Films with (010) faces that contain silicon compared by surface energy and mean nearest-neighbour distance

Each of the 18 films with (010) faces that contain silicon in the table has its surface energy and mean nearest-neighbour distance listed, as calculated with PET-OMat-S in UPET.

| crystal | crystal structure | film | surface energy (J/m²) | mean nearest-neighbour distance (Å) |
|---|---|---|---|---|
| NbW2SiGe5(010) | Cm | 9.3 Å | 1.55 | 2.626 |
| WSiGe(010) | Pmmn | 12.0 Å | 1.64 | 2.607 |
| HfPtSi(010) | Pnma | 3.9 Å | 2.00 | 2.570 |
| WMoSi2Ge2(010) | Cm | 4.9 Å | 2.02 | 2.563 |
| W3Si5Ge(010) | Fmm2 | 13.8 Å | 2.05 | 2.562 |
| WMoSi4(010) | Pmmn | 7.9 Å | 2.19 | 2.547 |
| ZrTiSi2(010) | Pmc2_1 | 10.4 Å | 2.13 | 2.530 |
| TiPtSi2(010) | Pmn2_1 | 11.2 Å | 1.55 | 2.513 |
| TiVSi4(010) | P2/c | 16.9 Å | 1.74 | 2.496 |
| TiSi(010) | Pnma | 3.6 Å | 1.90 | 2.492 |
| Pd2SiGe(010) | Pmc2_1 | 12.3 Å | 1.29 | 2.464 |
| HfCo2WSi2(010) | Pmc2_1 | 21.2 Å | 2.51 | 2.391 |
| NiPtSi2(010) | Pmc2_1 | 11.7 Å | 1.83 | 2.334 |
| NiSi(010) | Pmmn | 8.2 Å | 1.66 | 2.315 |
| VCoSi(010) | Pnma | 7.0 Å | 2.84 | 2.313 |
| TiVCo2Si2(010) | P2_1/m | 3.6 Å | 2.38 | 2.276 |
| Si6GeC(010) | Cm | 7.4 Å | 1.27 | 2.118 |
| MoSi2C3(010) | Imm2 | 19.3 Å | 1.59 | 1.877 |

Of all entries, NbW2SiGe5(010) has the largest mean nearest-neighbour distance (2.626 Å) and MoSi2C3(010) the smallest mean nearest-neighbour distance (1.877 Å). In this table, the surface energy and the mean nearest-neighbour distance are not related in any clear way.